# Band gap, volume per atom and net spin moment per atom for crystals that contain lithium

The band gap, volume per atom and net spin moment per atom below were calculated for 11 crystals that contain lithium with rev-vdW-DF2, using VASP.

\begin{tabular}{lrrr}
\hline
crystal & band gap (eV) & volume per atom (Å³) & net moment per atom (μB) \\
\hline
Li2Mn3F8 (R-3m) & 1.935 & 13.2 & 1.2 \\
Li2Ni3F8 (R-3m) & 1.468 & 11.3 & 0.5 \\
LiCoPO4 (I-4) & 0.923 & 11.9 & 0.4 \\
LiCoPO4 (R-3) & 0.532 & 11.8 & 0.4 \\
LiCoPO4 (Pnma) & 0.288 & 9.8 & 0.4 \\
LiAgReI6 (R3) & 0.187 & 32.5 & 0.3 \\
LiVP2Se6 (C2) & 0.000 & 22.6 & 0.2 \\
LiFeI4 (C2/m) & 0.000 & 30.8 & 0.7 \\
LiAuMoCl6 (R3) & 0.000 & 22.4 & 0.2 \\
Li2MgCuF6 (P4/mmm) & 0.000 & 12.0 & 0.1 \\
LiFeH4 (Cmmm) & 0.000 & 7.5 & 0.3 \\
\hline
\end{tabular}

By and large, the crystals with the larger band gap are also those with the larger net spin moment per atom. Against this tendency, the band gap of LiCoPO4 (I-4) exceeds that of LiFeI4 (0.923 eV against 0.000 eV), while its net spin moment per atom is smaller: 0.4 μB against 0.7 μB. The largest net spin moment per atom belongs to Li2Mn3F8 (1.2 μB), the smallest to Li2MgCuF6 (0.1 μB).